The effective electron mass and band gap of 8 crystals of space group C2 that contain phosphorus were obtained from PBEsol calculations run in Quantum ESPRESSO 7.5, and the results are tabulated here. The mean atomic mass in the table was not a result of the calculations but followed from the formula.

| crystal | electron mass (mₑ) | mean atomic mass (u) | band gap (eV) |
|---|---|---|---|
| Al3As2PO12 | 0.62 | 25 | 4.148 |
| Ga3AsP2O12 | 0.59 | 30 | 3.716 |
| Al2Ga2P3Cl3 | 0.17 | 39 | 1.068 |
| AuAsP2O7 | 1.41 | 41 | 1.988 |
| AuAsP2S7 | 0.48 | 51 | 0.876 |
| Ga2In3P5 | 0.07 | 64 | 0.954 |
| Zn2Sn2AsP3 | 0.05 | 67 | 0.558 |
| AuAsP2Se7 | 0.39 | 81 | 0.416 |

No crystal in the table had an effective electron mass above that of AuAsP2O7, which was 1.41 mₑ, or below that of Zn2Sn2AsP3, which was 0.05 mₑ. In most cases, a larger band gap went with a larger effective electron mass. Al2Ga2P3Cl3 and AuAsP2S7 went against this. With a band gap of 1.068 eV, Al2Ga2P3Cl3 exceeded AuAsP2S7, at 0.876 eV, yet the effective electron mass of Al2Ga2P3Cl3 was 0.17 mₑ and thus smaller than the 0.48 mₑ of AuAsP2S7. Splitting the table into the 3 crystals that contain oxygen and the rest gave mean effective electron masses of 0.87 mₑ and 0.23 mₑ.